Each row is one of 16 crystals of three elements, with its calculated density of states near the Fermi level and maximum atomic spin moment. The method was BLYP, and the program was SIESTA 5.4.2. The geometries come from an earlier relaxation with PBE.

| crystal | DOS within 0.2 eV of the Fermi level (states/eV per atom) | max. spin moment of an atom (μB) |
|---|---|---|
| MnFeCo6 (P4/mmm) | 1.5 | 2.6 |
| CoNi2Mo (F-43m) | 1.2 | 0.7 |
| YTiSi (P4/nmm) | 1.1 | 0.0 |
| Fe2CoNi (P4/mmm) | 1.0 | 2.6 |
| MnCoNi2 (Pmmm) | 0.9 | 3.2 |
| Fe2CoPd (R3m) | 0.9 | 2.8 |
| Fe2CoPt (R3m) | 0.9 | 2.8 |
| MnFePt6 (P4/mmm) | 0.8 | 3.9 |
| Fe3CoB4 (Pm) | 0.7 | 1.3 |
| NbRuO4 (Cmmm) | 0.6 | 0.7 |
| ScHfCo2 (Heusler) | 0.6 | 0.7 |
| CrCo2Si (Heusler) | 0.5 | 2.0 |
| TiVO4 (Cmmm) | 0.5 | 0.9 |
| HfVO4 (Cmmm) | 0.5 | 1.0 |
| MnPtSb (half-Heusler) | 0.3 | 3.9 |
| CrGeTe2 (Pnnm) | 0.2 | 3.8 |

In this table the maximum atomic spin moment neither rises nor falls with the density of states near the Fermi level in any clear way. Split the table. The 9 crystals that contain cobalt average 0.9 states/eV per atom in density of states near the Fermi level, the remaining ones 0.6 states/eV per atom. MnFeCo6 has the highest density of states near the Fermi level in the table, 1.5 states/eV per atom. CrGeTe2 has the lowest density of states near the Fermi level, 0.2 states/eV per atom.